The following table holds the electron affinity and band gap of 12 films that contain phosphorus. Each value was obtained from a PBE+D3(BJ) calculation in CP2K 2026.2. Before these calculations, the structures were relaxed with PBEsol.

| crystal | crystal structure | film | electron affinity (eV) | band gap (eV) |
|---|---|---|---|---|
| Cd2P3I(001) | C2/c | 3.7 Å | 3.58 | 1.3 |
| Al3AsP2(11-20) | P3m1 | 3.9 Å | 3.75 | 2.2 |
| Ga3AsP2(010) | Cm | 11.7 Å | 4.13 | 1.1 |
| Al4SbAsP2(11-20) | R3m | 8.0 Å | 4.31 | 0.9 |
| GaInP2(110) | Pmn2_1 | 3.6 Å | 4.33 | 0.4 |
| GaP(110) | zinc blende | 9.6 Å | 4.38 | 0.9 |
| In5As2P3(100) | I-4m2 | 6.3 Å | 4.63 | 0.5 |
| Ga2InAs2P(11-20) | P3m1 | 6.1 Å | 4.70 | 0.4 |
| Ga3In2As4P(100) | I-4m2 | 6.1 Å | 4.70 | 0.2 |
| Al3P2N(11-20) | P3m1 | 5.4 Å | 4.77 | 0.7 |
| AlGaInP3(010) | Imm2 | 5.9 Å | 4.92 | 0.4 |
| Al2InP3(010) | Imm2 | 5.9 Å | 5.22 | 0.4 |

At 5.22 eV, the electron affinity of Al2InP3(010) is the largest in the table. At the other end stands Cd2P3I(001), with 3.58 eV. The electron affinity mostly falls as the band gap rises. Al3P2N(11-20) and GaInP2(110) form an exception. The band gap of Al3P2N(11-20) (0.7 eV) is larger than that of GaInP2(110) (0.4 eV). Even so, the electron affinity of Al3P2N(11-20) (4.77 eV) is larger than that of GaInP2(110) (4.33 eV). A mean electron affinity of 4.75 eV holds for the 6 crystals that contain indium. The rest have a mean of 4.15 eV.